Calculations with PBE in CP2K 2026.2 gave the ionisation energy, electron affinity and band gap listed here for 9 films with (110) faces. All calculations use crystal structures relaxed previously with LDA.

```
crystal         crystal structure                    film  ionisation energy (eV)  electron affinity (eV)  band gap (eV)
LuScAl2N4(110)                  –  8 Å, Lu at the surface                     2.2                     1.5          0.664
BaS(110)                rock salt                  13.3 Å                     3.7                     1.8          1.913
Ge(110)                      Ia-3         4.9 Å, H-capped                     4.9                     3.4          1.477
ScAl2GaN4(110)                  –  8 Å, Ga at the surface                     4.8                     3.6          1.229
AgGaS2(110)                 I-42d                   4.0 Å                     6.2                     3.6          2.589
InSb(110)                       –  9 Å, Sb at the surface                     4.5                     3.8          0.751
In2SbAs(110)                    –  9 Å, As at the surface                     4.7                     4.0          0.706
IrSbS(110)                 Pmn2_1                  12.1 Å                     5.0                     4.6          0.371
TiO2(110)                P4_2/mnm                  16.1 Å                     7.3                     5.5          1.729
```

The ionisation energy is highest for TiO2(110) (7.3 eV) and lowest for LuScAl2N4(110) (2.2 eV). Across the table, the ionisation energy tends to be higher in crystals whose electron affinity is larger. The tendency does not hold for InSb(110) and Ge(110). Although the electron affinity of InSb(110), 3.8 eV, is larger than that of Ge(110), 3.4 eV, its ionisation energy of 4.5 eV is lower than the 4.9 eV of Ge(110). Another case runs against the trend: In2SbAs(110) has a larger electron affinity than AgGaS2(110) (4.0 eV and 3.6 eV), but the ionisation energy of In2SbAs(110) is lower, with 4.7 eV against 6.2 eV.